## Table of volume per atom and density: crystals that contain cobalt

The table lists volume per atom and density for 13 crystals that contain cobalt. All values were calculated with PET-OMat-S in UPET.

```
crystal,structure,volume per atom (Å³),density (g/cm³)
Co2Ni2PdSi10,Imm2,13.6,5.1
VCoSi2,P4/mmm,11.8,5.8
CaCoAgAs2,I-4m2,19.0,6.2
Co7PdSi4,Pmm2,11.3,7.7
CoNi7SiGe7,Cm,13.4,7.8
Co7SiGe,P3m1,11.1,8.5
NbCo,CsCl type,14.8,8.5
FeCo6,R-3m,11.0,8.8
Co2As,Pnma,12.0,8.9
In2Co3Pd3Sb2,Pmm2,17.6,9.1
TiTaCo2Ru2,Imm2,13.9,10.9
Co6NiIr,P-6m2,11.4,11.0
Co5Re3,Pmm2,12.5,14.1
```

The volume per atom ranges from 11.0 Å³ for FeCo6 to 19.0 Å³ for CaCoAgAs2. Sorting by density does not bring out any clear order in volume per atom. In g/cm³, density is 1.6605 times the mean atomic mass in u over the volume per atom in Å³.